For 18 films that contain lithium, I calculated the work function and density of states near the Fermi level with PBEsol as implemented in VASP. The results are collected in the following table. Before these calculations, I relaxed all structures with PBE.

| crystal | crystal structure | film | work function (eV) | DOS within 0.2 eV of the Fermi level (states/eV per atom) |
|---|---|---|---|---|
| LiBC5(010) | Amm2 | 3.8 Å | 5.7 | 0.17 |
| LiNiO2(001) | I4_1/amd | 4.2 Å | 5.5 | 0.70 |
| LiScBC2(110) | – | 9 Å, Li at the surface | 4.8 | 0.37 |
| LiGa2Ru(110) | Heusler | 8.6 Å | 4.3 | 0.39 |
| LiYGa4(11-20) | P-6m2 | 8.7 Å | 4.3 | 0.58 |
| LiFeAs(100) | P4/nmm | 7.6 Å | 4.2 | 0.71 |
| Li2ZnSi3(11-20) | P3m1 | 8.1 Å | 4.1 | 0.28 |
| Li2AgSn(110) | F-43m | 7.0 Å | 4.0 | 0.44 |
| LiInO(110) | P4/mmm | 8.6 Å | 4.0 | 0.17 |
| LiPt(11-20) | – | 8 Å, Li at the surface | 3.9 | 0.54 |
| LiAl2Ni(110) | Heusler | 4.2 Å | 3.8 | 0.38 |
| LiGe(110) | I4_1/a | 10.5 Å | 3.8 | 0.27 |
| Li9Al4(110) | P-1 | 8.7 Å | 3.6 | 0.44 |
| Li3Al2Fe3(110) | – | 8 Å, Li at the surface | 3.5 | 0.77 |
| Li2Mg(100) | Cmcm | 12.2 Å | 3.4 | 0.62 |
| LiAg(10-10) | NiAs type | 10.2 Å | 3.4 | 0.36 |
| Li2Ag(11-20) | R3m | 4.4 Å | 2.9 | 0.46 |
| Li2AuP(0001) | P6_3/mmc | 7.8 Å | 1.9 | 0.09 |

For these crystals, knowing the work function says little about the density of states near the Fermi level. Of the crystals in the table, LiBC5(010) has the largest work function (5.7 eV) and Li2AuP(0001) the smallest (1.9 eV).